**Overview of the calculated density and band gap of crystals that contain hafnium**

For 10 crystals that contain hafnium, the density and band gap were calculated with WC. The calculations were performed with SIESTA, and the results are collected in the table.

| crystal | density (g/cm³) | band gap (eV) |
|---|---|---|
| ZrHf2TaN4 (I-4m2) | 12.57 | 0.00 |
| ZrHfN2 (P4/mmm) | 10.58 | 0.00 |
| HfTiCN (P3m1) | 9.61 | 0.00 |
| HfVMn (Imma) | 10.69 | 0.00 |
| ZrHfSe4 (P-4m2) | 6.92 | 0.26 |
| ZrHfCd2O6 (R3) | 7.47 | 2.35 |
| HfPbO3 (Amm2) | 10.21 | 2.52 |
| BaCaHf2O6 (Fm-3m) | 7.49 | 3.53 |
| HfO2 (P4_2/mnm) | 9.39 | 3.82 |
| HfSi2O6 (C222) | 3.60 | 5.14 |

The densities and band gaps in the table are broadly anticorrelated: crystals with a higher density mostly show a smaller band gap. This trend is not followed by HfO2 and ZrHfSe4. For HfO2, the density is 9.39 g/cm³ and the band gap is 3.82 eV, while for ZrHfSe4 they are 6.92 g/cm³ and 0.26 eV. Thus the density of HfO2 is higher, but its band gap is larger. When the crystals are divided according to whether they contain oxygen, the mean band gap is 3.47 eV for the 5 that do and 0.05 eV for those that do not.